## Effective electron mass and band gap in a set of crystals that contain oxygen

Here are 15 crystals that contain oxygen. The columns show effective electron mass and band gap. These are calculated values. The method is r2SCAN, and the program is VASP.

```
crystal    structure  electron mass (mₑ)  band gap (eV)
SrTiAl2O6     P4/mmm                0.98            0.6
MgAlInO4        Imma                0.32            3.4
LaYIn2O6      P4/mmm                0.71            2.1
LaNbPb2O6       Pmm2                0.41            2.2
Mg4ZnCdO6         Pm                0.31            3.2
CaTiPb2O6       P4mm                0.38            0.9
BaCaZr2O6     P4/mmm                0.52            3.8
SiGeO4          P321                0.57            4.6
LiBiTeO6        Imma                0.37            0.7
Y5In3O12          P1                0.42            3.8
Na2TaNbO6         R3                0.75            3.3
NaLaSn2O6      I-42m                0.33            2.8
SiSn3O8         P3m1                0.40            2.6
GeSn3O8         Pmmm                0.21            1.5
LaYAl2O6       P-3m1                0.41            4.2
```

In this set, the effective electron mass does not follow the band gap in any clear way. SiGeO4 has the largest band gap in the table, at 4.6 eV. SrTiAl2O6 has the smallest, at 0.6 eV.